We ran HSEsol calculations in VASP for 18 crystals of four elements, and the table gives their minimum direct gaps. These calculations start from structures that had already been relaxed with LDA. Unlike the other columns, the mean atomic mass comes from the formula and was not calculated.

| crystal | structure | minimum direct gap (eV) | mean atomic mass (u) |
|---|---|---|---|
| RbNaPb2F6 | P4/mmm | 4.7 | 64 |
| Ba2HfTiO6 | Pmm2 | 4.0 | 60 |
| Na2H2SeO | Pm | 3.9 | 24 |
| Sr2TiSnO6 | P4/mmm | 3.8 | 44 |
| NaLaTi2O6 | Pmm2 | 3.7 | 35 |
| ScAlCu2O4 | P-3m1 | 3.6 | 33 |
| Ba2TaBiO6 | Fm-3m | 3.6 | 76 |
| Ba2HfPbO6 | P4/mmm | 3.5 | 76 |
| Ba2TiSnO6 | P4/mmm | 3.4 | 54 |
| Ba2TaAsO6 | Fm-3m | 3.2 | 63 |
| Sc2ZnSe2S2 | Cmm2 | 3.1 | 54 |
| RbNaPb2Cl6 | P4/mmm | 2.2 | 74 |
| RbNaPb2I6 | P4/mmm | 1.4 | 128 |
| Zn3Hg2Te4Se | Imm2 | 0.9 | 119 |
| Cd6Te2SeS3 | P3m1 | 0.8 | 92 |
| CdHgSeS | R3m | 0.7 | 106 |
| ZnHgTeS | R3m | 0.6 | 106 |
| TlBiTeSe | R3m | 0.3 | 155 |

- Crystals with a larger minimum direct gap mostly have a lower mean atomic mass.
- An exception appears with RbNaPb2F6 (minimum direct gap 4.7 eV, mean atomic mass 64 u) and ScAlCu2O4 (minimum direct gap 3.6 eV, mean atomic mass 33 u): the crystal with the larger minimum direct gap, RbNaPb2F6, has the higher mean atomic mass.
- We find a further exception in Ba2TaBiO6 and Sc2ZnSe2S2. Here Ba2TaBiO6 has the larger minimum direct gap, 3.6 eV versus 3.1 eV, while its mean atomic mass of 76 u is higher than the value of 54 u for Sc2ZnSe2S2.
- For the 4 crystals that contain tellurium, the mean minimum direct gap is 0.7 eV. For all other crystals it is 3.2 eV.
- For the minimum direct gap, the two ends of the table are TlBiTeSe at 0.3 eV and RbNaPb2F6 at 4.7 eV.